The table lists 12 sheets that contain phosphorus together with their layer spacing and energy above the bulk, as calculated with rev-vdW-DF2 in VASP.

```
crystal         form  layer spacing (Å)  energy above the bulk (J/m²)
As5P        2 layers               5.44                          0.53
Fe2PBr      2 layers               5.81                          0.53
FeCoPBr     2 layers               5.19                          0.52
CrPCl       4 layers               5.54                          0.44
BP          2 layers               3.58                          0.38
Ni2P2Te3S3  2 layers               6.36                          0.35
BaSnPCl     2 layers               8.10                          0.34
SiP         2 layers               6.78                          0.33
GeSnPI      2 layers              12.22                          0.28
MnGeP2Se6   2 layers               6.72                          0.28
Ge2PBr      2 layers              11.01                          0.28
Ni2As3P2F3  2 layers               6.67                          0.20
```

For the 3 crystals that contain germanium, the energy above the bulk comes to 0.28 J/m² on average, against 0.40 J/m² for the remaining ones. Where the layer spacing is larger, the energy above the bulk is usually lower. A case that breaks the pattern is Fe2PBr next to BP. Its layer spacing is larger, 5.81 Å compared with 3.58 Å, and still its energy above the bulk is higher, 0.53 J/m² compared with 0.38 J/m².